# Calculated mean nearest-neighbour distance, Fermi velocity and density for crystals that contain silicon

Calculations with r2SCAN in VASP gave the mean nearest-neighbour distance, Fermi velocity and density listed here. The table holds 16 crystals that contain silicon.

| crystal | mean nearest-neighbour distance (Å) | mean Fermi velocity (×10⁵ m/s) | density (g/cm³) |
|---|---|---|---|
| WMoSiC (Pmm2) | 2.29 | 3.9 | 10.281 |
| Ti2SiGe (P-6m2) | 2.59 | 4.1 | 4.661 |
| CdPtSi (half-Heusler) | 2.64 | 10.2 | 9.844 |
| CoSi (rock salt) | 2.31 | 4.9 | 5.827 |
| ZrRuSi2 (P4/mmm) | 2.76 | 5.3 | 6.847 |
| Pd2SiGe (P4mm) | 2.49 | 7.9 | 8.678 |
| TiCoSi (half-Heusler) | 2.40 | 1.6 | 5.271 |
| LiCu2Si (Heusler) | 2.47 | 11.0 | 5.807 |
| ZrMoSiGe (Pmmm) | 2.67 | 5.9 | 7.207 |
| HfVSi2 (R-3m) | 2.52 | 2.8 | 7.689 |
| BaAlSi (P-6m2) | 2.86 | 4.9 | 3.828 |
| ZrHfSi2 (Pmmm) | 2.71 | 4.5 | 7.549 |
| AuSi (NiAs type) | 2.63 | 9.0 | 10.430 |
| TaMoSi2 (R-3m) | 2.51 | 4.0 | 8.537 |
| LaSi2 (I4/mmm) | 2.47 | 7.7 | 4.134 |
| Mo2SiGe (Cmmm) | 2.53 | 5.6 | 8.164 |

Sorting by mean nearest-neighbour distance gives no clear order in Fermi velocity. The two look unrelated in this set. Pd2SiGe and TaMoSi2 have nearly the same mean nearest-neighbour distance: 2.49 Å and 2.51 Å. Their Fermi velocity differs clearly: 7.9 ×10⁵ m/s against 4.0 ×10⁵ m/s.